# Elemental crystals: maximum zone-centre phonon frequency without LO shift, longitudinal speed of sound and elastic constant C44

In this exercise we work with 7 elemental crystals, whose maximum zone-centre phonon frequency without LO shift, longitudinal speed of sound and elastic constant C44 were computed at the PBE level in CP2K 2026.2.

| crystal | max. phonon at Γ, no LO shift (cm⁻¹) | longitudinal speed of sound (km/s) | C44 (GPa) |
|---|---|---|---|
| Au (hcp) | 134.4 | 3.13 | 20 |
| Sc (hcp) | 224.3 | 5.63 | 28 |
| Ge (P4_32_12) | 259.8 | 4.45 | 43 |
| Re (hcp) | 115.4 | 5.42 | 163 |
| Os (hcp) | 218.2 | 5.90 | 266 |
| C (P6_3/mmc) | 1307.0 | 18.00 | 465 |
| C (diamond) | 1303.1 | 17.98 | 563 |

If the rows are compared pairwise, the one with the higher elastic constant C44 usually also has the higher longitudinal speed of sound. Compare Ge with Sc. With 43 GPa against 28 GPa, Ge has the higher elastic constant C44, and still its longitudinal speed of sound is lower: 4.45 km/s against 5.63 km/s.